## Calculated Poisson's ratio, transverse speed of sound, bulk modulus and longitudinal speed of sound of crystals of space group C2/m

Here is what I got for 12 crystals of space group C2/m. The table lists their Poisson's ratio, transverse speed of sound, bulk modulus and longitudinal speed of sound, all calculated with PET-OMAD-S in UPET.

```
crystal     Poisson's ratio  transverse speed of sound (km/s)  bulk modulus (GPa)  longitudinal speed of sound (km/s)
Al5GaN6               0.194                               6.5               256.4                               10.50
Sc3In2N5              0.247                               4.3               186.6                                7.36
Ta2Nb3VC6             0.272                               3.9               286.0                                7.05
Zr3Hf3N4              0.275                               3.1               188.0                                5.57
ZrBe                  0.287                               3.0                96.7                                5.52
Ta2Nb4C3              0.327                               2.8               201.4                                5.44
Ta5Sb2As2             0.255                               2.4               118.6                                4.11
AlGa2Cu3S6            0.373                               2.3                75.4                                5.04
Zr4CuAg               0.353                               2.1               106.0                                4.49
Cu3AuSn4              0.341                               1.8                86.4                                3.70
InPt4Sb               0.402                               1.5               154.6                                3.66
TlBiTeSe              0.297                               1.4                36.5                                2.67
```

The Poisson's ratio ranges from 0.194 for Al5GaN6 up to 0.402 for InPt4Sb. The transverse speed of sound and the Poisson's ratio run against each other fairly well: a higher transverse speed of sound mostly means a lower Poisson's ratio, with some exceptions. One case that doesn't fit is AlGa2Cu3S6 compared with TlBiTeSe. The transverse speed of sound of AlGa2Cu3S6 is 2.3 km/s and that of TlBiTeSe is 1.4 km/s, but the Poisson's ratio of AlGa2Cu3S6 (0.373) is higher than the 0.297 of TlBiTeSe.